We calculated the Poisson's ratio and shear modulus of 11 crystals that contain lead with MACE-MPA-0+D3(BJ) in MACE. The table gives the values.

| crystal | Poisson's ratio | shear modulus (GPa) |
|---|---|---|
| Ti2SnPbO6 (I4mm) | 0.2280 | 32.82 |
| MnPbI2Cl2 (P2/m) | 0.2651 | 9.90 |
| Si2PbN4 (Imma) | 0.2654 | 128.57 |
| BaZr2PbO6 (Fm-3m) | 0.2804 | 83.63 |
| Sr2TiPbO6 (Fm-3m) | 0.2835 | 72.51 |
| Cs2Pb2BrCl5 (I4/mmm) | 0.3046 | 10.40 |
| Si3Pb3N8 (P-6) | 0.3195 | 31.96 |
| Cs2Pb2Br5Cl (I4/mmm) | 0.3221 | 8.89 |
| ScTaPb2O6 (P2_1/c) | 0.3223 | 65.26 |
| ZrSiGePbO8 (I-4) | 0.3335 | 68.59 |
| LaTaPb2O6 (C2/m) | 0.3620 | 37.37 |

The highest Poisson's ratio in the table was found for LaTaPb2O6 (0.3620), the lowest Poisson's ratio for Ti2SnPbO6 (0.2280). Within this set, knowing the shear modulus of a crystal said little about its Poisson's ratio.